Crystals that contain hafnium: Young's modulus and bulk modulus

This table holds calculated values of Young's modulus and bulk modulus for 17 crystals that contain hafnium. The calculations used PBE+D3(BJ) and were run in the unnamed code. The mean atomic mass is not a result of the calculations. It follows directly from the formula.

```
crystal	Young's modulus (GPa)	mean atomic mass (u)	bulk modulus (GPa)
ZrHfSi2O8 (C2/m)	102.7	37.8	66.26
Sr2ZrHfO6 (P4/mmm)	240.8	54.1	161.37
ZrHf4Ti3S16 (P-3m1)	73.2	60.9	41.35
ZrHfS4 (C2/m)	67.9	66.3	39.25
ZrHf2PtS8 (P-1)	63.7	75.0	38.33
HfSnSeS3 (C2/m)	53.1	78.7	35.85
HfTaSeS3 (P3m1)	78.7	89.1	43.66
ZrHf2Se5S (P3m1)	65.0	97.2	37.00
ZrHfSe4 (P2/m)	65.0	97.6	36.69
HfSnSe4 (P2/m)	45.8	102.2	35.15
HfSnSe4 (P-3m1)	54.8	102.2	34.78
HfSe2 (Pca2_1)	97.7	112.1	82.06
HfSe2 (P2_1/c)	95.5	112.1	63.13
HfSe2 (P6_3/mmc)	48.2	112.1	39.43
HfTaSe4 (P-6m2)	77.6	112.6	45.95
HfPt2Se6 (C2/m)	61.8	115.8	41.46
HfTeSe (P3m1)	57.3	128.4	31.92
```

Crystals with a higher Young's modulus mostly have a higher bulk modulus as well. ZrHfSe4 and HfSe2 (P6_3/mmc) go against this tendency. ZrHfSe4 has the higher Young's modulus (65.0 GPa against 48.2 GPa), yet its bulk modulus, 36.69 GPa, is lower than that of HfSe2 (P6_3/mmc), 39.43 GPa. The 12 crystals that contain selenium have a mean Young's modulus of 66.7 GPa, the others one of 109.7 GPa. Whether each of these crystals can actually be made is not settled by such calculations, and some are known only on paper.